For 18 point defects in crystals that contain arsenic, change in volume per atom, substitution energy and distance to the site's neighbours were calculated with PET-OMAD-S+D3(BJ) in UPET and are tabulated below.

| crystal | crystal structure | defect | change in volume (%) | substitution energy (eV) | mean distance to neighbours (Å) |
|---|---|---|---|---|---|
| Al3BAs4 | Amm2 | Ge-doped, cell of 32 atoms | 2.7 | -1.1 | 2.507 |
| MgSiAs2 | I-42d | S-doped, cell of 32 atoms | -1.0 | -1.0 | 2.416 |
| GaIn2As3 | I-4m2 | Se-doped, cell of 30 atoms | 0.4 | -0.4 | 2.630 |
| In2AsP | P-4m2 | Se-doped, cell of 24 atoms | 1.5 | -0.3 | 2.695 |
| AlBAs2 | R3m | C-doped, cell of 28 atoms | -4.7 | -0.2 | 1.566 |
| InAs | zinc blende | Ga-doped, cell of 32 atoms | -1.4 | -0.2 | 2.456 |
| AlInAs2 | P3m1 | Mg-doped, cell of 36 atoms | 0.8 | 0.1 | 2.566 |
| AlAs | wurtzite | Te-doped, cell of 36 atoms | 1.1 | 0.2 | 2.655 |
| Al4Sb2AsP | P-42m | Mg-doped, cell of 32 atoms | 0.8 | 0.2 | 2.619 |
| GaBAs2 | R3m | Si-doped, cell of 28 atoms | -0.6 | 0.3 | 2.311 |
| GaIn3AsP3 | Cm | Zn-doped, cell of 32 atoms | -1.6 | 0.3 | 2.356 |
| AlGaIn2As4 | R3m | Si-doped, cell of 32 atoms | -0.3 | 0.8 | 2.420 |
| AlInAsP | P3m1 | Si-doped, cell of 36 atoms | -0.3 | 0.9 | 2.363 |
| GaIn2AsP2 | P3m1 | Cd-doped, cell of 24 atoms | 1.4 | 1.1 | 2.547 |
| Al2Ga3SbAs4 | R3m | Si-doped, cell of 30 atoms | -0.1 | 1.1 | 2.381 |
| Mg3AsP | Pmm2 | Ag-doped, cell of 30 atoms | -0.5 | 1.5 | 2.657 |
| Al2AsP | R3m | Ge-doped, cell of 28 atoms | 0.5 | 1.8 | 2.403 |
| Ba3AlAs3 | Cmce | Cs-doped, cell of 28 atoms | 1.0 | 1.9 | 3.466 |

Among these crystals, Cs-doped Ba3AlAs3 shows the highest substitution energy and Ge-doped Al3BAs4 the lowest, with 1.9 eV and -1.1 eV. No clear trend links the substitution energy to the change in volume per atom for these crystals.

Only neutral defects are considered, with atoms exchanged with the pure elements.